For 12 crystals that contain silicon, the table gives the minimum direct gap and mean nearest-neighbour distance. These are calculated values, obtained with PBE in VASP 6.6.1.

```
crystal     structure  minimum direct gap (eV)  mean nearest-neighbour distance (Å)
SnSiO4            I-4                      3.4                                1.694
BeSiN2          I-42d                      3.6                                1.760
Lu2HfSiO7          Cm                      4.5                                1.857
Na2SiO3        Cmc2_1                      4.1                                1.863
HfSiSn2O8        C2/m                      2.1                                1.922
ZrHf2SiO8        Pmm2                      1.7                                1.985
SiGeS4           P2_1                      1.9                                2.163
ZnSiCl6           R-3                      2.2                                2.278
Sr2SiN2Cl2       C2/m                      3.1                                2.280
BaLi2Si4         Ima2                      1.0                                2.623
CaSc2Si2         P4mm                      0.5                                2.700
BaNa2Si4         Ima2                      1.2                                2.712
```

Of all the crystals listed, BaNa2Si4 has the largest mean nearest-neighbour distance (2.712 Å) and SnSiO4 the smallest (1.694 Å). As a rule, the mean nearest-neighbour distance is smaller where the minimum direct gap is larger, with some exceptions. Compare Sr2SiN2Cl2 and ZrHf2SiO8. The minimum direct gap is larger for Sr2SiN2Cl2 (3.1 eV against 1.7 eV), but the mean nearest-neighbour distance of Sr2SiN2Cl2 is larger (2.280 Å against 1.985 Å), contrary to the trend. A second exception is Lu2HfSiO7 against SnSiO4: Lu2HfSiO7 has the larger minimum direct gap (4.5 eV against 3.4 eV), yet its mean nearest-neighbour distance of 1.857 Å is larger than the 1.694 Å of SnSiO4.

Not every crystal here is known to be makeable. Calculations like these cannot show that, and some of the crystals exist only on paper.